All of the numbers in the following table come from calculations with vdW-DF, run in SIESTA 5.4.2. They give the density of states near the Fermi level, work function and net spin moment per atom of 8 films that contain cobalt. For these calculations we started from crystal structures that had been relaxed with PBEsol.

```
crystal        crystal structure                    film  DOS within 0.2 eV of the Fermi level (states/eV per atom)  work function (eV)  net moment per atom (μB)
CoSi(110)              CsCl type                   7.8 Å                                                      0.681                 4.8                     0.088
Fe3Co2Ni(110)             P4/mmm                   8.0 Å                                                      0.702                 4.6                     2.070
CoNiB(110)                  Fmmm                   7.1 Å                                                      0.979                 4.6                     0.312
Co2Pd(100)                  Immm                   5.2 Å                                                      1.102                 4.2                     1.333
CoNi2(0001)            CdI2 type                  12.0 Å                                                      1.269                 4.6                     0.999
CoRu(0001)                     –  8 Å, Co at the surface                                                      1.369                 4.3                     0.781
CoNi6(100)                  C2/m                  14.9 Å                                                      1.372                 4.3                     0.784
CoNiRu(010)               P2_1/m                   3.8 Å                                                      1.731                 4.1                     0.703
```

If we sort the table by work function, CoSi(110) comes out on top with 4.8 eV, and CoNiRu(010) sits at the bottom with 4.1 eV. In most cases, the crystal with the higher density of states near the Fermi level of a pair is also the one whose work function is smaller, so one property tends to fall as the other rises. The comparison of CoRu(0001) with Co2Pd(100) goes against the trend. Although CoRu(0001) has the higher density of states near the Fermi level of the two, 1.369 states/eV per atom rather than 1.102 states/eV per atom, its work function is larger: 4.3 eV against 4.2 eV.